Ionisation energy, band gap, electron affinity and mean nearest-neighbour distance for films that contain oxygen: calculated values

We computed ionisation energy, band gap, electron affinity and mean nearest-neighbour distance with PBEsol in VASP for 7 films that contain oxygen, and the table gives the results.

```
crystal           crystal structure                    film  ionisation energy (eV)  band gap (eV)  electron affinity (eV)  mean nearest-neighbour distance (Å)
ZnCdO2(11-20)                   R3m                   5.0 Å                   5.697           1.07                     4.6                                1.947
Zr3Hf3Se4O8(001)                  –  8 Å, Se at the surface                   6.460           1.49                     5.0                                2.192
LaNbO4(001)                  I4_1/a                  11.5 Å                   6.901           3.88                     3.0                                1.952
Hf3S2O4(101)                      –   9 Å, S at the surface                   7.015           2.30                     4.7                                2.236
HfTiO4(110)                  Pmc2_1                   3.6 Å                   7.480           3.81                     3.7                                1.868
YVO4(110)                  I4_1/amd                   5.0 Å                   7.576           3.13                     4.4                                1.797
SiO2(0001)                        –   7 Å, O at the surface                   8.528           3.59                     4.9                                1.589
```

As a rule, crystals with a higher ionisation energy here have a smaller mean nearest-neighbour distance, though not every pair follows it. Look at Hf3S2O4(101) and ZnCdO2(11-20) to see that the rule is not strict: Hf3S2O4(101) has a higher ionisation energy (7.015 eV against 5.697 eV), but a larger mean nearest-neighbour distance (2.236 Å against 1.947 Å). The mean nearest-neighbour distance runs from 1.589 Å for SiO2(0001) up to 2.236 Å for Hf3S2O4(101).